For 15 point defects in crystals that contain rubidium, I ran MACE-MPA-0 calculations in MACE and collected the substitution energy, distance to the site's neighbours and change in volume per atom in the table below.

| crystal | crystal structure | defect | substitution energy (eV) | mean distance to neighbours (Å) | change in volume (%) |
|---|---|---|---|---|---|
| Rb | bcc | Na-doped, cell of 32 atoms | 0.164 | 4.66 | -1.62 |
| RbI | rock salt | Te-doped, cell of 32 atoms | 1.776 | 3.59 | 0.74 |
| RbSr3AsSe2 | P4/mmm | Te-doped, cell of 28 atoms | -1.548 | 3.37 | 2.09 |
| RbSn2AsBr2 | P-6m2 | S-doped, cell of 24 atoms | 0.845 | 3.23 | -0.80 |
| RbScCdN2 | P-4m2 | K-doped, cell of 30 atoms | -0.064 | 3.14 | -0.83 |
| RbNaH2O2 | Pm | Ba-doped, cell of 36 atoms | -2.321 | 3.09 | 0.69 |
| RbH | rock salt | K-doped, cell of 54 atoms | -0.037 | 2.90 | -0.64 |
| RbTlO | P4/nmm | Cl-doped, cell of 24 atoms | -0.234 | 2.89 | 4.96 |
| CsRbH2 | P4/mmm | Ba-doped, cell of 32 atoms | -0.349 | 2.88 | -4.91 |
| Rb3CuO2 | P2_1/c | K-doped, cell of 24 atoms | -0.074 | 2.83 | -0.73 |
| RbYSO | Pmm2 | Se-doped, cell of 32 atoms | 0.301 | 2.74 | 0.93 |
| RbAu3Se2 | P-3m1 | Sb-doped, cell of 36 atoms | 0.995 | 2.64 | 3.14 |
| RbGa3 | I-4m2 | Si-doped, cell of 24 atoms | 0.456 | 2.53 | -1.09 |
| Rb2KGaF6 | Fm-3m | Na-doped, cell of 40 atoms | 0.069 | 2.46 | -2.69 |
| Rb4Ni3Pd3S8 | C2 | Al-doped, cell of 36 atoms | -0.785 | 2.33 | 0.64 |

The extremes of the change in volume per atom are Cl-doped RbTlO at 4.96 % and Ba-doped CsRbH2 at -4.91 %. I could not find a consistent link between the change in volume per atom and the distance to the site's neighbours in these data.

The defect energies are for neutral defects, with atoms exchanged against the pure elements.